## Calculated electronic permittivity and elastic constant C13 of crystals of space group P4/mmm

For 10 crystals of space group P4/mmm, electronic permittivity and elastic constant C13 were calculated with PBEsol in the unnamed plane-wave code and are tabulated below.

| crystal | electronic relative permittivity | C13 (GPa) |
|---|---|---|
| Cs2PtI4 | 3.4 | 6 |
| YInF6 | 2.1 | 17 |
| BaYSe2F | 5.8 | 17 |
| Li6BrClO2 | 3.5 | 33 |
| SrCaO2 | 3.9 | 53 |
| BaCaSn2O6 | 4.6 | 82 |
| Ba2ZrSnO6 | 4.8 | 86 |
| BaSn2PbO6 | 5.5 | 91 |
| Ba2ZrGeO6 | 5.1 | 94 |
| GaAlN2 | 6.6 | 174 |

Of all entries, GaAlN2 has the highest electronic permittivity, at 6.6, and YInF6 the lowest, at 2.1. Crystals whose electronic permittivity is higher tend to have a higher elastic constant C13 as well. One case against the tendency is BaYSe2F versus BaCaSn2O6: electronic permittivity 5.8 against 4.6, but elastic constant C13 17 GPa against 82 GPa, so the elastic constant C13 of BaYSe2F is lower. Whether every one of these crystals can be made is not shown by such calculations. Some exist only on paper.